Results for crystals that contain antimony: Debye temperature, mean nearest-neighbour distance, minimum optical phonon frequency and elastic constant C33

The table lists the Debye temperature, mean nearest-neighbour distance, minimum optical phonon frequency and elastic constant C33 of 6 crystals that contain antimony. All values come from calculations with r2SCAN+rVV10 in VASP 6.6.1.

```
crystal     structure  elastic Debye temperature (K)  mean nearest-neighbour distance (Å)  min. optical phonon at Γ (cm⁻¹)  C33 (GPa)
InBSbP            R3m                          358.8                                2.194                               66     193.74
NiSb2O6         P-31m                          507.3                                2.006                              110     185.25
AlGa2SbP2        P3m1                          380.6                                2.401                               42     159.19
AlGa2SbAs2       P3m1                          320.7                                2.481                               34     144.13
Al3SbAs2        I-4m2                          358.9                                2.504                               75     104.50
InAlSb2         P-4m2                          241.0                                2.717                               50      75.18
```

A larger mean nearest-neighbour distance generally goes along with a lower elastic constant C33 in this table, although the trend is not strict. InBSbP runs against this trend. Its mean nearest-neighbour distance is larger than that of NiSb2O6 (2.194 Å against 2.006 Å), yet its elastic constant C33 is higher (193.74 GPa against 185.25 GPa). Of all entries, InBSbP has the highest elastic constant C33 (193.74 GPa) and InAlSb2 the lowest elastic constant C33 (75.18 GPa).